# Calculated volume per atom and net spin moment per atom of crystals that contain vanadium

For 9 crystals that contain vanadium, the volume per atom and net spin moment per atom were calculated with LDA using the unnamed plane-wave code. The results are given in the table.

| crystal | structure | volume per atom (Å³) | net moment per atom (μB) |
|---|---|---|---|
| VTl4SnF12 | P-3m1 | 14.94 | 0.06 |
| RbVMnO6 | Imma | 12.37 | 0.11 |
| TaNbVWO8 | Pm | 10.79 | 0.12 |
| TiVO4 | Cmmm | 9.74 | 0.16 |
| V4FeCuO12 | P-1 | 11.91 | 0.28 |
| VAlO3 | R3c | 8.97 | 0.40 |
| V2CuSe4 | spinel | 18.58 | 0.41 |
| V2MnCdO7 | C2 | 12.26 | 0.45 |
| V2Mn2O7 | C2/m | 11.53 | 0.91 |

The data give no indication of a systematic dependence of the net spin moment per atom on the volume per atom. The mean net spin moment per atom is 0.49 μB over the 3 entries that contain manganese and 0.24 μB over all other entries.

It cannot be concluded from these calculations that all of the crystals can be made. Some have not been realized outside computation.